**Calculated density of states near the Fermi level and surface energy for films that contain iridium**

The table lists the density of states near the Fermi level and surface energy of 15 films that contain iridium, calculated with PBEsol in the unnamed plane-wave code.

```
crystal            crystal structure    film  DOS within 0.2 eV of the Fermi level (states/eV per atom)  surface energy (J/m²)
RhIr3(010)                      C2/m   4.1 Å                                                      1.732                   3.23
IrMo(10-10)                     R-3m   6.3 Å                                                      1.060                   3.12
IrRu(10-10)                    P-3m1   4.7 Å                                                      1.042                   3.00
Ti3In3Ir2(10-10)               P-62m   6.3 Å                                                      0.807                   2.06
TiIrSi2(100)                  Pmn2_1   3.9 Å                                                      0.943                   1.72
Al4CoIr2(0001)                  R-3m   6.6 Å                                                      0.524                   1.67
Ga3Ir(100)                  P4_2/mnm   9.7 Å                                                      0.410                   1.61
TiIr2WO8(010)                   Immm   9.7 Å                                                      0.669                   1.56
IrRuSiGe(110)                   P4mm   6.2 Å                                                      0.612                   1.53
ZnGaCuIr(100)                  I-4m2   3.8 Å                                                      0.384                   1.52
Al6Cu3Ir(11-20)                 P3m1   4.1 Å                                                      0.493                   1.50
Lu4Zn2CuIr(10-10)               R-3m   4.1 Å                                                      0.840                   1.45
CoIrSiGe(100)                   P2_1   4.6 Å                                                      0.628                   1.43
IrSn2(111)                  fluorite  14.7 Å                                                      0.585                   0.88
Ba3IrO6(010)                    C2/m  12.0 Å                                                      0.320                   0.71
```

RhIr3(010) has the highest surface energy in the table, 3.23 J/m², and Ba3IrO6(010) the lowest, 0.71 J/m². The table shows a tendency for the surface energy to increase with the density of states near the Fermi level.

Lu4Zn2CuIr(10-10) breaks the pattern relative to Al4CoIr2(0001). Its density of states near the Fermi level is higher (0.840 states/eV per atom against 0.524 states/eV per atom), and still its surface energy is lower (1.45 J/m² against 1.67 J/m²). CoIrSiGe(100) and Ga3Ir(100) form one more exception. CoIrSiGe(100) has the higher density of states near the Fermi level, 0.628 states/eV per atom against 0.410 states/eV per atom, but the surface energy of CoIrSiGe(100), at 1.43 J/m², is lower than the 1.61 J/m² we find for Ga3Ir(100).